In this table, 6 point defects in crystals that contain silver appear with their distance to the site's neighbours, substitution energy, change in volume per atom and density of states near the Fermi level. None of the numbers were measured. All were calculated with r2SCAN in VASP.

| crystal | crystal structure | defect | mean distance to neighbours (Å) | substitution energy (eV) | change in volume (%) | DOS within 0.4 eV of the Fermi level (states/eV per atom) |
|---|---|---|---|---|---|---|
| Al5Ag | C2/m | Cd-doped, cell of 36 atoms | 2.8933 | 0.61 | 0.89 | 0.35 |
| InAgSe2 | R-3m | Ga-doped, cell of 28 atoms | 2.6579 | 0.51 | -1.38 | 0.28 |
| MgZnAg6 | P4/mmm | Al-doped, cell of 32 atoms | 2.8717 | 0.35 | -0.66 | 0.27 |
| Ag3Au | Cu3Au type | Zn-doped, cell of 32 atoms | 2.8748 | 0.18 | -0.47 | 0.26 |
| Cu2AgSn | P-6m2 | In-doped, cell of 32 atoms | 2.7012 | -0.11 | 0.17 | 0.39 |
| Zr2Ag | I4/mmm | Pb-doped, cell of 27 atoms | 3.1831 | -0.16 | 1.60 | 0.70 |

At the top end of the change in volume per atom range stands Pb-doped Zr2Ag with 1.60 %. The bottom end is Ga-doped InAgSe2 with -1.38 %. As a tendency, change in volume per atom and distance to the site's neighbours rise together. Entries with a larger change in volume per atom generally show a larger distance to the site's neighbours. Against this tendency, In-doped Cu2AgSn has a larger change in volume per atom than Al-doped MgZnAg6 (0.17 % against -0.66 %) but a smaller distance to the site's neighbours (2.7012 Å against 2.8717 Å). All defects are taken as neutral. Their energies refer to exchange of atoms with the pure elements.